Crystals of space group P-3m1: band gap and volume per atom

The table below lists the band gap and volume per atom of 9 crystals of space group P-3m1, calculated with optB88-vdW in SIESTA 5.4.2.

```
crystal   band gap (eV)  volume per atom (Å³)
Lu2O3             3.810                12.997
KAlMo2O8          3.685                15.724
LaYAl2O6          3.425                12.956
Li2CuCl3          2.512                17.086
Sc4GeTe7          0.582                29.929
Sb4SeS            0.000                28.769
CrS2              0.000                17.444
CrSe2             0.000                20.939
CrTe2             0.000                26.875
```

As a rule, a larger band gap goes with a smaller volume per atom in this table, with some exceptions. Compare Sc4GeTe7 and CrS2: the band gap is larger for Sc4GeTe7 (0.582 eV, against 0.000 eV), but the volume per atom is larger (29.929 Å³, against 17.444 Å³). The volume per atom rises steadily along the series CrS2 17.444 Å³, CrSe2 20.939 Å³, CrTe2 26.875 Å³, in which one element descends its group of the periodic table.